Comparison of cobalt-doped crystals by density of states near the Fermi level and maximum atomic spin moment

The table lists the density of states near the Fermi level and maximum atomic spin moment of 11 cobalt-doped crystals, calculated with r2SCAN in the unnamed plane-wave code.

```
crystal      crystal structure                      defect  DOS within 0.4 eV of the Fermi level (states/eV per atom)  max. spin moment of an atom (μB)
MnPt5P                  P4/mmm  Co-doped, cell of 28 atoms                                                      0.382                              4.29
MnAl2FeRh4              P4/mmm  Co-doped, cell of 32 atoms                                                      0.233                              3.92
FePt3                   P4/mmm  Co-doped, cell of 32 atoms                                                      0.663                              3.63
MnFeNi6                  Fm-3m  Co-doped, cell of 32 atoms                                                      0.529                              3.50
Fe                         hcp  Co-doped, cell of 36 atoms                                                      0.961                              2.86
GaFe3                    Fm-3m  Co-doped, cell of 32 atoms                                                      0.743                              2.75
CrMo3N4                  P-3m1  Co-doped, cell of 32 atoms                                                      0.333                              2.35
Rh                         fcc  Co-doped, cell of 27 atoms                                                      1.336                              2.20
AlNi                 CsCl type  Co-doped, cell of 32 atoms                                                      0.462                              2.06
FeGe2                   I4/mcm  Co-doped, cell of 24 atoms                                                      0.429                              1.99
Ni2CuAu3Sn2               Amm2  Co-doped, cell of 32 atoms                                                      0.484                              1.73
```

Co-doped MnPt5P has the largest maximum atomic spin moment in the table, at 4.29 μB, and Co-doped Ni2CuAu3Sn2 the smallest, at 1.73 μB. No consistent trend links the density of states near the Fermi level to the maximum atomic spin moment here.